Listing of minimum optical phonon frequency and maximum atomic spin moment for crystals of space group R-3m that contain oxygen

Runs with r2SCAN in VASP give the minimum optical phonon frequency and maximum atomic spin moment of 7 crystals of space group R-3m that contain oxygen shown below. The calculations do not produce the mean atomic mass. The formula determines it.

```
crystal	min. optical phonon at Γ (cm⁻¹)	max. spin moment of an atom (μB)	mean atomic mass (u)
KGdO2	99.74	6.750	57.09
KCrO2	139.99	2.910	30.77
CrAuO2	114.94	2.901	70.24
CuCrO2	137.94	2.898	36.88
CrAgO2	90.92	2.888	47.97
TaVO4	56.92	1.925	49.31
MgNiO2	245.98	1.643	28.75
```

The minimum optical phonon frequency ranges from 56.92 cm⁻¹ for TaVO4 to 245.98 cm⁻¹ for MgNiO2. Across the table, mean atomic masses and minimum optical phonon frequencies mostly move in opposite directions. Not every pair follows the rule. The mean atomic mass of CrAuO2 is higher than that of CrAgO2, 70.24 u against 47.97 u, yet its minimum optical phonon frequency, 114.94 cm⁻¹, is higher than that of CrAgO2, 90.92 cm⁻¹.